Entries: 10 crystals of two elements. Columns: Fermi velocity and density of states near the Fermi level, as calculated with PBE in SIESTA. Before these runs, all structures were relaxed using LDA. The mean atomic mass is not a calculated result. It follows from the formula.

```
crystal           mean Fermi velocity (×10⁵ m/s)  mean atomic mass (u)  DOS within 0.2 eV of the Fermi level (states/eV per atom)
TaRe (Cmmm)                                  7.1                 183.6                                                      0.505
AlAu2 (I4/mmm)                              11.9                 140.3                                                      0.230
GePb (R-3m)                                 10.8                 139.9                                                      0.427
FePt (CsCl type)                             3.3                 125.5                                                      1.305
CuSn (NiAs type)                            11.9                  91.1                                                      0.316
NiCu3 (R-3m)                                 5.6                  62.3                                                      0.496
Ge3C (P3m1)                                  4.8                  57.5                                                      0.173
FeNi (CsCl type)                             2.8                  57.3                                                      1.494
MnNi (R-3m)                                  2.9                  56.8                                                      1.591
CoSi2 (fluorite)                             7.6                  38.4                                                      0.334
```

As a rule, though not without exceptions, a crystal with a higher density of states near the Fermi level has a lower Fermi velocity. The comparison between GePb and Ge3C breaks the pattern. The density of states near the Fermi level is 0.427 states/eV per atom for GePb and 0.173 states/eV per atom for Ge3C, but the Fermi velocity of GePb, 10.8 ×10⁵ m/s, is higher than the 4.8 ×10⁵ m/s found for Ge3C. The 3 crystals that contain nickel have a mean density of states near the Fermi level of 1.194 states/eV per atom. The others average 0.470 states/eV per atom. The density of states near the Fermi level ranges from 0.173 states/eV per atom for Ge3C to 1.591 states/eV per atom for MnNi.